Results on reflectance at 589 nm and onset of strong absorption for crystals of four elements

This report covers 10 crystals of four elements. Their reflectance at 589 nm and onset of strong absorption were obtained from r2SCAN (shifted to the PBE0 gap) calculations carried out in VASP 6.6.1 and are given in the following table.

| crystal | reflectance at 589 nm (%) | onset of absorption above 10 per μm (eV) |
|---|---|---|
| LaScAl2O6 (P-3m1) | 9 | 6.283 |
| YScC3N6 (Cm) | 13 | 4.968 |
| Li2GaInS4 (I-42m) | 13 | 4.859 |
| GaInCu2S4 (I-42m) | 22 | 3.240 |
| CuSiAsS (R3m) | 27 | 2.870 |
| CuSiSbS (R3m) | 29 | 2.874 |
| ScAg2SbS4 (P2/m) | 31 | 2.841 |
| Ca6SiSnO2 (P4/mmm) | 32 | 1.168 |
| CuSiBiS (R3m) | 33 | 2.515 |
| ScAg2AsS4 (P2/m) | 34 | 2.732 |

On the whole, onset of strong absorption and reflectance at 589 nm move in opposite directions across the table, although individual crystals depart from this. One departure from the trend concerns ScAg2AsS4 and Ca6SiSnO2. With an onset of strong absorption of 2.732 eV, ScAg2AsS4 lies above Ca6SiSnO2 at 1.168 eV, but its reflectance at 589 nm, 34 %, is higher than that of Ca6SiSnO2, 32 %.